# Gallium-doped crystals that contain oxygen: change in volume per atom and distance to the site's neighbours

Here are 7 gallium-doped crystals that contain oxygen with their change in volume per atom and distance to the site's neighbours. The values come from LDA calculations run in CP2K 2026.2.

| crystal | crystal structure | defect | change in volume (%) | mean distance to neighbours (Å) |
|---|---|---|---|---|
| CdO | zinc blende | Ga-doped, cell of 32 atoms | −2.0 | 1.8716 |
| PbO2 | Pnma | Ga-doped, cell of 24 atoms | −1.9 | 2.1304 |
| GeSnO4 | P-42_1m | Ga-doped, cell of 24 atoms | −1.7 | 1.9735 |
| ZnSnO3 | R3c | Ga-doped, cell of 40 atoms | −1.3 | 2.0133 |
| TiO2 | P4_2/mnm | Ga-doped, +1.2% biaxial strain in the (001) plane, cell of 24 atoms | 0.2 | 1.9916 |
| AlBiO3 | R3c | Ga-doped, cell of 40 atoms | 1.3 | 1.9708 |
| SiGeO4 | Cmmm | Ga-doped, cell of 24 atoms | 3.6 | 1.9238 |

The distance to the site's neighbours runs from 1.8716 Å for Ga-doped CdO up to 2.1304 Å for Ga-doped PbO2. Change in volume per atom and distance to the site's neighbours show no clear connection in this set of crystals. Ga-doped GeSnO4 and Ga-doped AlBiO3 are close in distance to the site's neighbours, 1.9735 Å against 1.9708 Å. In change in volume per atom they sit well apart, −1.7 % against 1.3 %.